The table lists the elastic constant C44 and elastic constant C11 of 11 crystals of two elements. All values were calculated with SevenNet-l3i5+D3(BJ) in SevenNet.

```
crystal     structure  C44 (GPa)  C11 (GPa)
GaN       zinc blende        134        242
Sn3N4          P6_3/m         31        146
AlAs         wurtzite         25        116
Mg3As2          P-3m1         29        103
MgS            P6_3mc         16         88
SnSe2       CdI2 type         10         82
HgS            P6_3mc         10         71
Bi8Se9           R-3m         21         65
K2Se     antifluorite          6         30
HS           P4_12_12          8         26
HgI            I4/mmm          6         16
```

In general, a higher elastic constant C44 goes with a higher elastic constant C11, with some exceptions. The tendency does not hold for Bi8Se9 and SnSe2. Although the elastic constant C44 of Bi8Se9 is higher (21 GPa against 10 GPa), its elastic constant C11 is lower (65 GPa against 82 GPa).